Maximum gap near the Fermi level and maximum atomic spin moment for a set of point defects in crystals that contain lithium

The table lists the maximum gap near the Fermi level and maximum atomic spin moment of 9 point defects in crystals that contain lithium. All values were calculated with HSE06 in VASP. The crystal structures had been relaxed beforehand with r2SCAN.

| crystal | crystal structure | defect | max. gap near the Fermi level (eV) | max. spin moment of an atom (μB) |
|---|---|---|---|---|
| LiIO3 | P6_3 | I vacancy, cell of 29 atoms | 1.919 | 0.1 |
| LiTaO3 | R3c | 25% Te | 2.464 | 0.3 |
| LiLa2FeO6 | R-3 | Sr-doped, cell of 40 atoms | 2.245 | 2.7 |
| LiNbO3 | R-3 | Ni-doped, cell of 40 atoms | 4.237 | 1.6 |
| Li3SbS3 | R-3 | Mg-doped, cell of 28 atoms | 2.083 | 0.2 |
| CaLi2SiO4 | I-42m | Ca-on-Li antisite, cell of 32 atoms | 6.188 | 0.4 |
| Li2O | Pnma | 12.5% P | 1.913 | 0.3 |
| Li3AlGa2O6 | C2/m | Li vacancy (site 2 of 2), cell of 35 atoms | 5.705 | 0.2 |
| Li2MnN2 | P-3m1 | 4.17% C | 1.272 | 3.2 |

In this set, the maximum gap near the Fermi level does not follow the maximum atomic spin moment in any clear way. Li2MnN2 with 4.17% C has the largest maximum atomic spin moment, at 3.2 μB, and the I vacancy in LiIO3 the smallest, at 0.1 μB.